## Calculated maximum atomic spin moment and change in volume per atom for point defects in crystals that contain zinc

The table lists 8 point defects in crystals that contain zinc with their maximum atomic spin moment and change in volume per atom. I calculated all values with PBE in the unnamed plane-wave code.

| crystal | crystal structure | defect | max. spin moment of an atom (μB) | change in volume (%) |
|---|---|---|---|---|
| LaZn | CsCl type | Gd-doped, cell of 32 atoms | 7.1 | −0.7 |
| MnZn4Se5 | R3m | 6.67% Br | 4.1 | −0.3 |
| Zn2Cu5 | R-3m | 25% Mn | 2.8 | −0.6 |
| MgZn2HgTe4 | P-4m2 | V-doped, cell of 32 atoms | 2.4 | 0.5 |
| Mg2Zn3O5 | R-3m | 16.7% Cu | 0.6 | 0.3 |
| ZnSiO3 | C2/m | N-doped, cell of 30 atoms | 0.6 | 0.4 |
| Mg3Zn2O5 | R-3m | N-doped, cell of 40 atoms | 0.4 | 0.4 |
| ZnGeN2 | R3m | 14.3% Ag | 0.1 | 1.8 |

Crystals with a larger change in volume per atom mostly have a smaller maximum atomic spin moment, though not in every case. I note an exception in V-doped MgZn2HgTe4 and Mg2Zn3O5 with 16.7% Cu. The change in volume per atom is 0.5 % for V-doped MgZn2HgTe4 and 0.3 % for Mg2Zn3O5 with 16.7% Cu, and the maximum atomic spin moment is 2.4 μB and 0.6 μB, so the maximum atomic spin moment of V-doped MgZn2HgTe4 is larger. For change in volume per atom, the range runs from −0.7 % for Gd-doped LaZn up to 1.8 % for ZnGeN2 with 14.3% Ag.